# Calculated net spin moment per atom outside the frozen 4f shells and volume per atom of crystals of space group P4/mbm

The table below lists the net spin moment per atom outside the frozen 4f shells and volume per atom of 17 crystals of space group P4/mbm. All values were calculated with PBE in VASP 6.6.1.

| crystal | net moment per atom, without frozen 4f (μB) | volume per atom (Å³) |
|---|---|---|
| Dy2Co2Pb | 0.00 | 20.5 |
| Dy2InNi2 | 0.00 | 19.9 |
| TbCr9Cd2 | 0.14 | 15.0 |
| Tb2FeIr5B2 | 0.43 | 14.6 |
| PrIn2Ni9 | 0.13 | 13.9 |
| Nd2CdNi2 | 0.00 | 21.6 |
| Tb2InNi2 | 0.00 | 20.2 |
| Tb2CdNi2 | 0.00 | 20.1 |
| Ho2Fe5SiC2 | 0.00 | 11.5 |
| LiTb2Co5B2 | 0.00 | 12.7 |
| TmNi9Sn2 | 0.00 | 13.5 |
| Ho3V4RhB2 | 0.14 | 17.0 |
| Tm2VCo5B2 | 0.00 | 12.0 |
| Ho2MgFe2 | 0.66 | 20.7 |
| Tm2Mn2In | 1.00 | 21.1 |
| Tm4Zr5Ni2P4 | 0.00 | 19.2 |
| TbIn2Ni9 | 0.12 | 13.6 |

Knowing the net spin moment per atom outside the frozen 4f shells of a crystal in this table does not allow a reliable guess at its volume per atom. Of the crystals in the table, 4 contain boron. Their mean volume per atom is 14.1 Å³, whereas the remaining crystals have a mean of 17.8 Å³.